## Formation energy, band gap, volume per atom and density of crystals that contain phosphorus

Here are formation energy, band gap, volume per atom and density for 15 crystals that contain phosphorus. All values come from LDA calculations run in GPAW 26.7.0.

| crystal | structure | formation energy (eV/atom) | band gap (eV) | volume per atom (Å³) | density (g/cm³) |
|---|---|---|---|---|---|
| AlSbAsP | P3m1 | -0.0500 | 0.0 | 25.9 | 4.085 |
| In4BiP3 | I-42m | -0.1216 | 0.0 | 27.1 | 5.821 |
| In3As2P | P3m1 | -0.2116 | 0.0 | 26.4 | 5.512 |
| In4As3P | I-42m | -0.2156 | 0.0 | 26.5 | 5.594 |
| AlBP2 | P3m1 | -0.2169 | 0.3 | 15.5 | 2.674 |
| Ga4SbAs2P | Pmm2 | -0.2639 | 0.3 | 22.9 | 5.262 |
| AlIn3As3P | P3m1 | -0.2652 | 0.3 | 25.3 | 5.153 |
| NaSnP | P6_3mc | -0.3211 | 0.5 | 24.1 | 3.969 |
| B2PN | Amm2 | -0.3368 | 0.0 | 11.8 | 2.346 |
| Ga2AsP | I-42d | -0.3497 | 1.1 | 21.2 | 4.815 |
| B2PN | P3m1 | -0.4195 | 0.0 | 8.5 | 3.249 |
| TaPBr | P-3m1 | -0.6465 | 0.0 | 18.6 | 8.686 |
| AlPS4 | P-42c | -0.6669 | 2.2 | 22.2 | 2.318 |
| LuFe4P12 | Im-3 | -0.7674 | 0.0 | 13.2 | 5.713 |
| B4PN3 | Cm | -0.7920 | 1.0 | 7.1 | 3.395 |

Roughly speaking, volume per atom follows formation energy: a higher formation energy mostly goes with a larger volume per atom. Not every pair follows it. For B2PN (Amm2) the formation energy is -0.3368 eV/atom and for AlPS4 it is -0.6669 eV/atom, but the volume per atom of B2PN (Amm2) (11.8 Å³) is smaller than that of AlPS4 (22.2 Å³). In4As3P and AlBP2 have nearly the same formation energy (-0.2156 eV/atom and -0.2169 eV/atom) but clearly different volumes per atom: 26.5 Å³ and 15.5 Å³. In4BiP3 comes out with the largest volume per atom, 27.1 Å³. The smallest volume per atom belongs to B4PN3, at 7.1 Å³. The 3 crystals that contain nitrogen have a mean volume per atom of 9.1 Å³. For the others the mean is 22.4 Å³.

Volumes from LDA usually come out slightly smaller than measured, which makes the densities slightly too high.